Entries: 13 point defects in crystals that contain phosphorus. For each, change in volume per atom and distance to the site's neighbours as calculated with PET-OMAD-S (UPET).

```
crystal       crystal structure                      defect  change in volume (%)  mean distance to neighbours (Å)
In2SbP                      R3m  Sn-doped, cell of 28 atoms                -0.184                           2.7445
Li2CuP                 P6_3/mmc  Cd-doped, cell of 32 atoms                 1.929                           2.7155
MgCuPI                     Pmm2                    12.5% Te                 2.026                           2.6688
Mg2Si2AsP3                   C2  Sb-doped, cell of 64 atoms                 0.725                           2.6332
MoP                     WC type  Sn-doped, cell of 36 atoms                 2.521                           2.5867
GaIn3As2P2                   Cm  Cd-doped, cell of 32 atoms                -0.209                           2.5603
Ga3As2P                      Cm                    16.7% Cd                 3.232                           2.5563
Ga2AsP                       Cm                    5.56% Sn                 1.350                           2.5446
Al2In2SbAs2P                 Pm                    12.5% Si                -0.052                           2.5242
PdP2                       Pa-3                    12.5% Ag                 1.414                           2.4726
GaIn5As4P2                   Cm  Al-doped, cell of 24 atoms                -1.862                           2.4400
Al3Ga3PN5                    P1                     6.67% S                 3.289                           2.3125
AlGa2PN2                   P3m1  Zn-doped, cell of 36 atoms                 0.230                           2.1141
```

- The table gives no clear link between distance to the site's neighbours and change in volume per atom.
- Range of distance to the site's neighbours: from 2.1141 Å for Zn-doped AlGa2PN2 to 2.7445 Å for Sn-doped In2SbP.
- Distance to the site's neighbours is almost the same for Cd-doped GaIn3As2P2 and Ga3As2P with 16.7% Cd, 2.5603 Å and 2.5563 Å. Change in volume per atom differs clearly: -0.209 % and 3.232 %.
- 3 crystals contain aluminium. Their mean distance to the site's neighbours is 2.3169 Å, against 2.5922 Å for the rest.